For 9 crystals of space group Cmc2_1, the effective hole mass and minimum direct gap are given in the following table. The values were obtained from calculations with PBEsol in VASP 6.6.1. The mean atomic mass is not calculated in the same way as the other columns. It is obtained from the formula alone.

```
crystal      hole mass (mₑ)  minimum direct gap (eV)  mean atomic mass (u)
Zn2CdTe3                0.2                      1.0                104.33
Zn2CdSe3                0.2                      1.0                 80.01
MgZn2Se2S               0.4                      2.0                 57.51
Zn2CdS3                 0.4                      1.7                 56.56
Ag5PS4                  0.7                      0.7                 69.86
Ge3N2O3                 0.9                      1.4                 36.74
Na2GeS3                 1.3                      2.5                 35.80
TiAl2O5                 1.6                      3.4                 22.73
BaMo2Se2O11             3.7                      2.5                 41.45
```

In general, the minimum direct gap tends to be smaller where the mean atomic mass is higher. This is a tendency, not a strict rule. An exception to this tendency is formed by MgZn2Se2S and Ge3N2O3. The mean atomic mass of MgZn2Se2S is higher (57.51 u against 36.74 u), yet its minimum direct gap (2.0 eV) is larger than that of Ge3N2O3 (1.4 eV).

The largest minimum direct gap in the table is found for TiAl2O5 (3.4 eV), and the smallest minimum direct gap for Ag5PS4 (0.7 eV). The 3 crystals that contain oxygen have a mean minimum direct gap of 2.4 eV. For the others, a mean of 1.5 eV is found.